The table below gives band gap and interlayer binding energy for 8 sheets that contain germanium, all calculated with rev-vdW-DF2 using Quantum ESPRESSO.

| crystal | form | band gap (eV) | binding energy of the two layers (J/m²) |
|---|---|---|---|
| GeBi2Te4 | parallel, Te over a deeper Te | 0.636 | 0.33 |
| GeBiSbS4 | turned 180°, S over Ge | 0.000 | 0.31 |
| GeC | turned 180°, C over Ge | 1.816 | 0.31 |
| Ge2Sb2S5 | parallel, S over a deeper S | 0.476 | 0.30 |
| GeSb2S4 | parallel, S over Sb | 0.000 | 0.29 |
| Sc2GeTe2Se2 | parallel, Se over Ge | 0.000 | 0.27 |
| GeIBr | turned 180°, I over I | 1.882 | 0.21 |
| GeSe | parallel, Ge over Se | 1.558 | 0.15 |

I looked for a link between band gap and interlayer binding energy here and did not find a clear one. Averaged over the 3 crystals that contain sulfur, the band gap is 0.159 eV, against 1.178 eV for the rest.